Below are defect formation energy and maximum shift of a host atom for 12 gallium interstitials. The values were computed with PBE, using VASP.

| crystal | crystal structure | defect | defect formation energy (eV) | max. shift of a host atom (Å) |
|---|---|---|---|---|
| Ga2CO | P3m1 | Ga interstitial, cell of 37 atoms | 1.97 | 1.18 |
| Ga3InSb2As2 | Pm | Ga interstitial, cell of 33 atoms | 1.18 | 0.20 |
| GaInN2 | R3m | Ga interstitial, cell of 29 atoms | 5.01 | 1.14 |
| GaIn3Pt2 | P-4m2 | Ga interstitial, cell of 25 atoms | 1.11 | 0.21 |
| Nb4GaSe8 | F-43m | Ga interstitial, cell of 27 atoms | 1.49 | 0.29 |
| GaAlP2 | P-4m2 | Ga interstitial, cell of 33 atoms | 3.79 | 0.11 |
| Al5Ga2 | R-3m | Ga interstitial, cell of 29 atoms | 1.55 | 1.27 |
| Sr2GaIn2Pb | P3m1 | Ga interstitial, cell of 25 atoms | 0.13 | 0.80 |
| ScGaInN3 | P3m1 | Ga interstitial, cell of 25 atoms | 5.03 | 0.44 |
| Ga3BiP2 | I-4m2 | Ga interstitial, cell of 31 atoms | 1.48 | 0.23 |
| Al6GaAs6P | Imm2 | Ga interstitial, cell of 29 atoms | 2.62 | 1.70 |
| Ga2SbAs | R3m | Ga interstitial, cell of 29 atoms | 1.60 | 0.17 |

The defect formation energy of the Ga interstitial in ScGaInN3, 5.03 eV, is the highest in the table. That of the Ga interstitial in Sr2GaIn2Pb, 0.13 eV, is the lowest. In this table, defect formation energy does not follow maximum shift of a host atom in any clear way.

The energies given are for neutral defects, with the pure elements as the source and sink of exchanged atoms.